Volume per atom and elastic constant C33 of crystals that contain titanium

The values in this table were calculated, not taken from elsewhere: volume per atom and elastic constant C33 for 11 crystals that contain titanium, from EAM runs in LAMMPS.

| crystal | volume per atom (Å³) | C33 (GPa) |
|---|---|---|
| TiTaMo6 (P4/mmm) | 16.04 | 370.4 |
| TiMo3 (R-3m) | 16.01 | 356.6 |
| TiTa4Mo5 (P4/mmm) | 16.64 | 301.9 |
| TiCo4W (P-6m2) | 12.93 | 296.6 |
| TiAgPt2 (P4/mmm) | 15.75 | 225.5 |
| TiFe2Mo (P4/mmm) | 13.78 | 222.3 |
| TiTaAg2 (P-6m2) | 17.74 | 198.4 |
| TiAu8 (I4/mmm) | 17.22 | 173.5 |
| Ti3Co4 (I4/mmm) | 13.71 | 158.8 |
| Ti2Al2Cu (R3m) | 16.39 | 129.5 |
| Ti7Al4Cu3 (P4mm) | 16.22 | 92.6 |

In this table the elastic constant C33 and the volume per atom showed no clear relation. For the 3 crystals that contain tantalum, the volume per atom averaged 16.81 Å³, compared with 15.25 Å³ for the remaining ones.

In terms of volume per atom, TiTaAg2 was at the top with 17.74 Å³ and TiCo4W at the bottom with 12.93 Å³. With almost equal elastic constant C33, 301.9 GPa for TiTa4Mo5 and 296.6 GPa for TiCo4W, the two still differed clearly in volume per atom, 16.64 Å³ against 12.93 Å³.